We begin with a table of 7 sheets that contain selenium. It shows the maximum atomic spin moment and work function of each crystal, calculated in SIESTA with PBEsol.

| crystal | max. spin moment of an atom (μB) | work function (eV) |
|---|---|---|
| CrSe2 | 2.6 | 5.7 |
| VSbTe2Se2 | 1.3 | 5.1 |
| HfVSe4 | 1.3 | 5.5 |
| Hf2V2Se5S3 | 1.2 | 5.5 |
| VSnSe4 | 1.0 | 5.6 |
| VSeS | 1.0 | 5.8 |
| VSbSe4 | 0.8 | 5.4 |

If we compare maximum atomic spin moment and work function, no consistent pattern emerges in this set. Of the crystals in the table, VSeS has the largest work function, 5.8 eV, and VSbTe2Se2 has the smallest, 5.1 eV.